# Comparing minimum direct gaps across crystals that contain gallium

Below are 12 crystals that contain gallium. Their minimum direct gaps come from calculations with r2SCAN in the unnamed code. The relaxation of the structures was done beforehand, with PBE. Unlike the other columns, the mean atomic mass is not calculated. It is taken from the formula.

\begin{tabular}{lrrr}
\hline
crystal & structure & minimum direct gap (eV) & mean atomic mass (u) \\
\hline
LaSc2GaO6 & R3 & 4.90 & 39 \\
Al2GaN3 & Cm & 3.72 & 28 \\
GaAlN2 & Cm & 3.23 & 31 \\
Ga2SiGeO7 & Cm & 3.15 & 32 \\
YGaIn2O6 & R3 & 2.77 & 48 \\
AlGa5N6 & Cm & 2.49 & 38 \\
YGa5N6 & P3m1 & 1.89 & 43 \\
Ba2VGaO6 & Pmm2 & 1.80 & 49 \\
Sc7GaN8 & C2/m & 1.44 & 31 \\
Ba2GaSbO6 & P4/mmm & 0.83 & 56 \\
Al2Ga3SbAs4 & Imm2 & 0.80 & 68 \\
Ga2InAs3 & Imm2 & 0.24 & 80 \\
\hline
\end{tabular}

The minimum direct gap and the mean atomic mass tend to move in opposite directions. A crystal with a larger minimum direct gap usually has a lower mean atomic mass. The trend does not hold for YGaIn2O6 and Sc7GaN8. YGaIn2O6 has a minimum direct gap of 2.77 eV and Sc7GaN8 one of 1.44 eV. Still, the mean atomic mass of YGaIn2O6 is higher: 48 u against 31 u. One more exception is LaSc2GaO6 compared with GaAlN2. Its minimum direct gap is larger, 4.90 eV against 3.23 eV. Its mean atomic mass is higher, 39 u against 31 u. Of all the crystals, LaSc2GaO6 has the largest minimum direct gap (4.90 eV). Ga2InAs3 has the smallest minimum direct gap (0.24 eV).